## Calculated minimum direct gaps of crystals that contain arsenic

We calculated the minimum direct gaps of 13 crystals that contain arsenic with LDA, using SIESTA 5.4.2, and collected the results in the table. The structures themselves were relaxed with PBEsol, not with the method used for the values. The formula alone determines the mean atomic mass, so that column is not a result of the calculations.

| crystal | structure | mean atomic mass (u) | minimum direct gap (eV) |
|---|---|---|---|
| IrAsSe | P2_13 | 115.37 | 1.857 |
| TaPb2AsO6 | Amm2 | 76.63 | 1.453 |
| GaAs3N4 | P3m1 | 43.81 | 0.520 |
| BaMnAsF | P4/nmm | 71.55 | 0.504 |
| Al6SbAsP4 | Cm | 40.21 | 1.038 |
| Al2GaAs2P | P3m1 | 50.75 | 1.350 |
| Cd2As2O7 | C2/m | 44.24 | 1.836 |
| Al2AsP | P-4m2 | 39.96 | 1.349 |
| AlBAs2 | P-4m2 | 46.91 | 0.722 |
| Sr5As3H | P6_3/mcm | 73.76 | 0.526 |
| NaLiAsPN4 | I-4 | 23.98 | 4.144 |
| FeAs2 | Pnnm | 68.56 | 0.396 |
| Ca5As3H | P6_3/mcm | 47.35 | 0.368 |

Among these crystals, Ca5As3H has the smallest minimum direct gap (0.368 eV) and NaLiAsPN4 the largest (4.144 eV). Sorting by minimum direct gap does not sort the crystals by mean atomic mass in any clear way, so the two seem unrelated in this table. Calculations like these do not tell us whether all of these crystals can be made. Some of them exist only on paper.